Computed density and lattice parameter a: crystals of space group Fm-3m that contain oxygen

In the table, 7 crystals of space group Fm-3m that contain oxygen are given with their density and lattice parameter a, which were obtained from CHGNet 0.3.0 calculations in the chgnet package. Unlike the other columns, the mean atomic mass follows directly from the formula.

```
crystal    density (g/cm³)  mean atomic mass (u)  a (Å)
CrWO6                5.228                  41.5  7.499
Sr2MgTeO6            5.435                  42.3  8.027
WMoO6                5.449                  47.0  7.709
Ba2YTaO6             6.824                  64.1  8.543
Ba2ZrHfO6            7.022                  64.0  8.461
Ba2TaFeO6            7.320                  60.7  8.199
La2HfCoO6            7.663                  61.1  8.092
```

A tendency can be seen for the lattice parameter a to be larger in crystals whose mean atomic mass is higher. This does not hold for every pair. WMoO6 has a higher mean atomic mass than Sr2MgTeO6 (47.0 u against 42.3 u), but a smaller lattice parameter a (7.709 Å against 8.027 Å). The 3 crystals that contain barium have a mean lattice parameter a of 8.401 Å, the others one of 7.832 Å. For Ba2YTaO6, a lattice parameter a of 8.543 Å is calculated, which is the largest in the table. The smallest lattice parameter a is that of CrWO6, 7.499 Å.

Whether every one of these crystals can actually be made is not shown by such calculations, and some are known only on paper.